# Crystals of the Cu3Au type: volumes per atom

We used VASP with rVV10 to calculate the volumes per atom of 6 crystals of the Cu3Au type. The table shows what came out. We did not need any calculation for the mean atomic mass, because it comes straight from the formula.

```
crystal,mean atomic mass (u),volume per atom (Å³)
Cu3Pt,96.4,13.291
La3In,132.9,33.441
NbRu3,99.0,15.145
InAg3,109.6,19.399
Mn3Pt,90.0,12.343
Fe3Pt,90.7,13.290
```

Every crystal sits in the same place whether we order the table by mean atomic mass or by volume per atom. The volume per atom ranges from 12.343 Å³ for Mn3Pt up to 33.441 Å³ for La3In. For the 3 crystals in the table that contain platinum, the mean volume per atom comes to 12.975 Å³. For all the others it is 22.662 Å³.